Using VASP at the SCAN level, I obtained the density of states near the Fermi level and net spin moment per atom for 9 crystals that contain iron, as tabulated below. The structures used here had been relaxed beforehand with PBE, a different method.

| crystal | structure | DOS within 0.2 eV of the Fermi level (states/eV per atom) | net moment per atom (μB) |
|---|---|---|---|
| MnFeNi6 | P4/mmm | 0.435 | 1.383 |
| Fe3GeS4O | P-6m2 | 0.510 | 1.329 |
| FeWSn2 | P2_1 | 0.523 | 0.578 |
| AlFe3Mo3Ge | Pm | 0.534 | 0.859 |
| Fe2PdPt | P4/mmm | 0.606 | 1.769 |
| ScFePd | Imma | 0.699 | 0.831 |
| Fe4Co3Ni | P4/mmm | 0.781 | 2.306 |
| Fe5Pt3 | Im-3m | 1.022 | 2.107 |
| FeAuIr6 | P4/mmm | 1.094 | 0.461 |

I find no clear relation between the density of states near the Fermi level and the net spin moment per atom in this set. At the upper end of the net spin moment per atom values lies Fe4Co3Ni with 2.306 μB. At the lower end lies FeAuIr6 with 0.461 μB.